Values of band gap and density in crystals that contain calcium

The table lists the band gap and density of 15 crystals that contain calcium, calculated with TPSS in VASP 6.6.1.

```
crystal      structure  band gap (eV)  density (g/cm³)
CaGaSiH           P3m1          0.359            3.392
Ca6GeSnO2        Fm-3m          0.000            3.518
Ca3SnO           Pm-3m          0.000            3.746
CaZrP2            R-3m          0.000            3.778
SrCa3O4          Pm-3m          3.491            3.788
Ca2ZrTiO6        Fm-3m          2.565            4.084
Sr3CaO4          Pm-3m          3.391            4.585
CaGa2      cubic Laves          0.000            4.855
BaCaTi2O6         Amm2          2.043            4.978
Ca2ScTaO6        Fm-3m          3.271            5.104
CaMg2Bi2         P-3m1          0.617            5.535
Ca2SnPbO6       P4/mmm          0.000            5.849
CaSn3       Cu3Au type          0.000            6.165
CaRu2Ge2        I4/mmm          0.000            7.081
CaPt2      cubic Laves          0.000           12.659
```

The density is highest for CaPt2, with 12.659 g/cm³, and lowest for CaGaSiH, with 3.392 g/cm³. In these crystals, the density and the band gap do not appear to be related in any clear way. Although their density is almost equal (3.746 g/cm³ for Ca3SnO, 3.788 g/cm³ for SrCa3O4), the two crystals differ markedly in band gap, with 0.000 eV and 3.491 eV.